## Calculated values of density of states near the Fermi level and distance to the site's neighbours for point defects in crystals that contain titanium

The table below lists the density of states near the Fermi level and distance to the site's neighbours of 8 point defects in crystals that contain titanium, as they were calculated with r2SCAN in VASP 6.6.1.

| crystal | crystal structure | defect | DOS within 0.4 eV of the Fermi level (states/eV per atom) | mean distance to neighbours (Å) |
|---|---|---|---|---|
| HfTiN2 | P4/nmm | 25% C | 0.339 | 2.23 |
| Ti5C2N3 | C2/m | Pb-doped, cell of 30 atoms | 0.352 | 2.28 |
| TiN | rock salt | 3.7% Nb | 0.406 | 2.17 |
| TiCo6W | P4/mmm | Zr-doped, cell of 32 atoms | 0.840 | 2.58 |
| TiTaNb4N6 | P3m1 | 5.56% C | 0.296 | 2.20 |
| Ti3CrN4 | P4/mmm | P-doped, cell of 32 atoms | 0.428 | 2.28 |
| Ti3TaSi4 | Pmmm | 6.25% Sn | 0.551 | 2.89 |
| HfTi4N5 | R-3m | 20% S | 0.486 | 2.57 |

In most cases, a crystal with a larger distance to the site's neighbours than another also had a higher density of states near the Fermi level. One exception was HfTiN2 with 25% C: its distance to the site's neighbours was larger than that of TiN with 3.7% Nb (2.23 Å against 2.17 Å), yet its density of states near the Fermi level, 0.339 states/eV per atom, was lower than the 0.406 states/eV per atom of TiN with 3.7% Nb. The values of the distance to the site's neighbours spanned the range between TiN with 3.7% Nb, with 2.17 Å, and Ti3TaSi4 with 6.25% Sn, with 2.89 Å.